Listed here are 8 crystals of space group P4/mmm with their Poisson's ratio, minimum optical phonon frequency and elastic constant C11. I obtained every value from PET-OMat-S calculations run in UPET.

| crystal | Poisson's ratio | min. optical phonon at Γ (cm⁻¹) | C11 (GPa) |
|---|---|---|---|
| Mn2ZnAg | 0.2939 | 94.8 | 132.6 |
| MnFeNi5Pd | 0.2396 | 135.6 | 201.4 |
| CoIrSi4 | 0.3618 | 132.5 | 242.2 |
| Ba2TaMnO6 | 0.2287 | 69.3 | 288.9 |
| Fe4CoNi5 | 0.2883 | 67.6 | 334.6 |
| Nb2Ru9Mo | 0.2978 | 90.0 | 367.0 |
| Ti3Nb2MoN6 | 0.3816 | −207.6 | 424.0 |
| ZrTi3Nb2N6 | 0.2902 | −57.0 | 436.4 |

- Where the minimum optical phonon frequency is higher, the elastic constant C11 tends to be lower.
- MnFeNi5Pd goes against this. Its minimum optical phonon frequency is higher than that of Mn2ZnAg (135.6 cm⁻¹ against 94.8 cm⁻¹), yet its elastic constant C11 is higher (201.4 GPa against 132.6 GPa).
- The 3 crystals that contain niobium have a mean minimum optical phonon frequency of −58.2 cm⁻¹, against 100.0 cm⁻¹ for the others.

I report imaginary phonon frequencies with a minus sign in the table. A structure with such a mode is not stable in this form.